Crystals that contain nitrogen: maximum instantaneous d-shell moment and Sommerfeld coefficient

For 18 crystals that contain nitrogen, we calculate the maximum instantaneous d-shell moment and Sommerfeld coefficient with PBEsol+DMFT, running the calculations in w2dynamics 1.1.5 on the bands of Quantum ESPRESSO 7.5, and collect the results in the table below. Before these calculations, PBEsol relaxes the crystal structures. The calculations assume a paramagnet at 600 K. One column, the mean atomic mass, stands apart: the formula determines it, not the calculations.

| crystal | structure | max. instantaneous moment of a d shell (μB) | Sommerfeld coefficient γ (mJ/(K²·mol of atoms)) | mean atomic mass (u) |
|---|---|---|---|---|
| NbN | WC type | 1.6 | 0.1 | 53.46 |
| Nb2AlN | R-3m | 1.7 | 1.7 | 56.70 |
| Sr3MnN3 | P6_3/m | 2.2 | 6.1 | 51.40 |
| Ti2AlN | R-3m | 1.6 | 1.4 | 34.18 |
| InNi3N | Pm-3m | 1.0 | 0.8 | 60.98 |
| Mn8N | Fm-3m | 2.5 | 3.7 | 50.39 |
| ZrVMoN3 | Imm2 | 1.7 | 1.8 | 46.69 |
| Zr2HfTiN2 | Amm2 | 1.5 | 1.3 | 72.80 |
| TiTaNbN3 | Amm2 | 1.6 | 1.5 | 60.62 |
| WMoN2 | P3m1 | 1.8 | 1.5 | 76.95 |
| NbGaN2 | P3m1 | 1.6 | 1.1 | 47.66 |
| MoN | rock salt | 1.7 | 2.5 | 54.98 |
| NbVN2 | P3m1 | 1.8 | 1.9 | 42.97 |
| NbAlN2 | P3m1 | 1.6 | 1.2 | 36.98 |
| Ta3VCN3 | P3m1 | 1.7 | 1.0 | 80.98 |
| HfTi3CN3 | Pm-3m | 1.5 | 0.9 | 47.02 |
| VW3N4 | P3m1 | 1.7 | 2.3 | 82.31 |
| PdCN2 | P6_3/mmc | 1.1 | 0.9 | 36.61 |

Where the Sommerfeld coefficient is larger, the maximum instantaneous d-shell moment tends to be larger too. The trend does not hold for TiTaNbN3 and Ta3VCN3. The Sommerfeld coefficient of TiTaNbN3 (1.5 mJ/(K²·mol of atoms)) exceeds that of Ta3VCN3 (1.0 mJ/(K²·mol of atoms)), while the maximum instantaneous d-shell moment of TiTaNbN3 (1.6 μB) is smaller than the 1.7 μB of Ta3VCN3.